The table lists the work function, surface energy and density of states near the Fermi level of 17 films that contain palladium, calculated with PBE in Quantum ESPRESSO 7.5.

```
crystal          crystal structure    film  work function (eV)  surface energy (J/m²)  DOS within 0.2 eV of the Fermi level (states/eV per atom)
Mg4ZnPd(100)                  C2/m  15.1 Å               3.242                  0.703                                                        0.3
YPd2Sb2(100)                P4/nmm   6.7 Å               3.898                  0.702                                                        0.4
Ti2Pd(110)                  I4/mmm   6.6 Å               4.028                  1.980                                                        1.8
TiPd(100)                     Pmma  11.5 Å               4.143                  1.735                                                        1.5
Co2Pd(10-10)              P6_3/mmc  10.9 Å               4.403                  1.870                                                        1.3
AlNiPdBi(100)               Pmn2_1   6.3 Å               4.435                  0.910                                                        0.6
TiPdSi2(100)                Pmn2_1   3.9 Å               4.459                  1.235                                                        0.8
Al2AgPd(110)               Heusler   8.9 Å               4.495                  0.811                                                        0.3
LiAg3Pd2H4(010)               Amm2   9.2 Å               4.497                  0.517                                                        0.1
MnFeNiPd(100)                 Ama2   6.5 Å               4.521                  1.533                                                        0.9
Pd2SiGe(100)                Pmn2_1   7.0 Å               4.527                  1.144                                                        0.4
AlPd2(010)                    Pnma   4.1 Å               4.663                  1.542                                                        0.4
HgPd2Pt(010)                  C2/m   8.7 Å               4.805                  1.200                                                        1.1
Ni2Pd(10-10)             CdI2 type   4.6 Å               4.820                  1.824                                                        1.9
Cu3Pd2(10-11)                 R-3m   4.7 Å               4.928                  1.579                                                        0.8
Pd2BC2(110)                 I4/mmm   8.2 Å               4.989                  0.855                                                        0.4
PdIr(10-11)                   R-3m   7.1 Å               5.061                  1.949                                                        1.4
```

Most crystals with a higher density of states near the Fermi level also show a higher surface energy. The tendency does not hold for HgPd2Pt(010) and AlPd2(010). Although HgPd2Pt(010) has the higher density of states near the Fermi level, 1.1 states/eV per atom against 0.4 states/eV per atom, its surface energy of 1.200 J/m² is lower than the 1.542 J/m² of AlPd2(010). The surface energy ranges from 0.517 J/m² for LiAg3Pd2H4(010) to 1.980 J/m² for Ti2Pd(110).